Calculated band gap, mean nearest-neighbour distance and density for crystals of space group R3m

Calculated band gap, mean nearest-neighbour distance and density are given for 6 crystals of space group R3m. The calculations were done with PBEsol in Quantum ESPRESSO 7.5. The mean atomic mass is fixed by the formula. It is not obtained from the calculations.

```
crystal	band gap (eV)	mean nearest-neighbour distance (Å)	mean atomic mass (u)	density (g/cm³)
NiS	0.0	2.2107	45.38	5.7
Ga7As6P	0.6	2.4286	69.18	5.1
ScGaAsP	0.7	2.4355	55.14	3.8
Li4Au2SiSn	0.0	2.5920	71.06	7.8
Hg2PI	0.0	2.5921	139.76	7.4
RbLiBrCl	4.3	2.8639	51.94	3.2
```

A tendency is seen between band gap and density. Where the band gap is larger, the density is mostly lower.